In this section we turn to 8 point defects in crystals that contain nickel, whose distance to the site's neighbours and change in volume per atom were calculated with MACE-MPA-0 using MACE and are set out in the table below.

<table>
<tr><th>crystal</th><th>crystal structure</th><th>defect</th><th>mean distance to neighbours (Å)</th><th>change in volume (%)</th></tr>
<tr><td>In2Ni3Se2</td><td>R-3m</td><td>N-doped, cell of 28 atoms</td><td>1.87</td><td>-2.9</td></tr>
<tr><td>Li6NiCl8</td><td>Fm-3m</td><td>8.33% Zn</td><td>2.50</td><td>-0.6</td></tr>
<tr><td>NiPdGe</td><td>P4/nmm</td><td>25% Fe</td><td>2.63</td><td>0.2</td></tr>
<tr><td>TiAl3NiPt</td><td>Amm2</td><td>16.7% Mg</td><td>2.76</td><td>0.4</td></tr>
<tr><td>CoNiCu2</td><td>Cm</td><td>Zn-doped, cell of 24 atoms</td><td>2.56</td><td>0.9</td></tr>
<tr><td>Ni2SiO4</td><td>spinel</td><td>Fe-doped, cell of 28 atoms</td><td>2.13</td><td>1.0</td></tr>
<tr><td>Al2CoNi</td><td>P2/m</td><td>Zn-doped, cell of 32 atoms</td><td>2.64</td><td>1.2</td></tr>
<tr><td>CoNi3Si8</td><td>Pm-3m</td><td>6.25% As</td><td>2.39</td><td>1.3</td></tr>
</table>

The changes in volume per atom range from -2.9 % for N-doped In2Ni3Se2 up to 1.3 % for CoNi3Si8 with 6.25% As. No clear connection between the distance to the site's neighbours and the change in volume per atom can be made out in this table. Averaged over the 3 crystals that contain cobalt, the change in volume per atom comes to 1.1 %, compared with -0.4 % for the remainder.